# Calculated volume per atom and minimum direct gap of crystals of space group P3m1

Consider 11 crystals of space group P3m1. For each of them, volume per atom and minimum direct gap were calculated with PW91, using GPAW, and the results are collected in the table. These calculations say nothing about whether each crystal can be made, and some are known only on paper.

```
crystal    volume per atom (Å³)  minimum direct gap (eV)
AlGa2N3                  11.634                     2.09
AlBPN                    11.646                     1.33
YScO3                    12.451                     3.96
Sc2AlInN4                13.825                     1.68
LaLuO3                   14.871                     4.35
Y2AlInN4                 15.763                     1.11
AlBAs2                   18.566                     0.23
AlGa2P3                  21.118                     1.69
Al2GaInP4                22.228                     1.06
AlGa2As3                 23.760                     0.50
ZnCd3Se4                 27.967                     0.54
```

Minimum direct gap and volume per atom tend to move in opposite directions here, a larger minimum direct gap mostly coming with a smaller volume per atom. Against the tendency, LaLuO3 combines a larger minimum direct gap than AlBPN (4.35 eV against 1.33 eV) with a volume per atom that is larger (14.871 Å³ against 11.646 Å³).